Using MACE-MPA-0 in MACE 0.3.16, the shear modulus and mean nearest-neighbour distance were calculated for 10 crystals that contain nickel, and these values make up the table below.

| crystal | structure | shear modulus (GPa) | mean nearest-neighbour distance (Å) |
|---|---|---|---|
| CoNi5Pd2Si8 | Pm | 69.6 | 2.30 |
| Ni3IrSi4 | R3 | 61.8 | 2.37 |
| NiPdSi2 | P2_1 | 40.4 | 2.41 |
| Al5Ni2Cu2Ir | Cm | 69.5 | 2.46 |
| Al5NiCu2Ag2 | Cm | 45.2 | 2.48 |
| Fe3Ni8Pt | Pmmm | 102.4 | 2.51 |
| Mn2Fe3Ni5 | P2/m | 82.7 | 2.52 |
| FeNi3Pd2 | P4mm | 75.0 | 2.57 |
| FeNiPd2 | P4/mmm | 78.7 | 2.67 |
| Ni3Bi4 | C2/m | 22.9 | 2.74 |

At 2.74 Å, the mean nearest-neighbour distance of Ni3Bi4 is the largest in the table, whereas CoNi5Pd2Si8 has the smallest mean nearest-neighbour distance, with 2.30 Å. Comparing the mean nearest-neighbour distance with the shear modulus, no clear relation between the two can be seen for these crystals.